Calculated volumes per atom: crystals of three elements

The following 14 crystals of three elements are listed with their volumes per atom, as calculated in the unnamed code with PBEsol. The mean atomic mass is not a calculated result. It follows from the formula.

| crystal | structure | volume per atom (Å³) | mean atomic mass (u) |
|---|---|---|---|
| Al2GaN3 | P6_3mc | 10.8 | 28 |
| TiCrN2 | R-3m | 8.8 | 32 |
| CdSO4 | Pmn2_1 | 12.3 | 35 |
| TiNiSi4 | R-3m | 14.4 | 36 |
| WSi3C4 | P3m1 | 10.9 | 40 |
| NbVN2 | P-6 | 9.5 | 43 |
| Zr2PC | P-3m1 | 15.3 | 56 |
| PbTiO3 | P4mm | 12.7 | 61 |
| Cu3AgN | Pm-3m | 11.7 | 63 |
| Ba3SnO5 | I4/mcm | 17.9 | 68 |
| NbTlO3 | Pbcm | 17.7 | 69 |
| Na2Ag7P3 | C2/m | 28.5 | 74 |
| Pd2SiGe | Pmc2_1 | 15.2 | 78 |
| AlIn2Sb3 | P3m1 | 32.7 | 104 |

Volume per atom and mean atomic mass tend to rise together: where volume per atom is larger, mean atomic mass is mostly higher. The tendency does not hold for CdSO4 and NbVN2. Although the volume per atom of CdSO4 (12.3 Å³) is larger than that of NbVN2 (9.5 Å³), its mean atomic mass (35 u) is lower than that of NbVN2 (43 u). Volume per atom ranges from 8.8 Å³ for TiCrN2 to 32.7 Å³ for AlIn2Sb3. The 4 crystals that contain nitrogen have a mean volume per atom of 10.2 Å³, the others one of 17.8 Å³.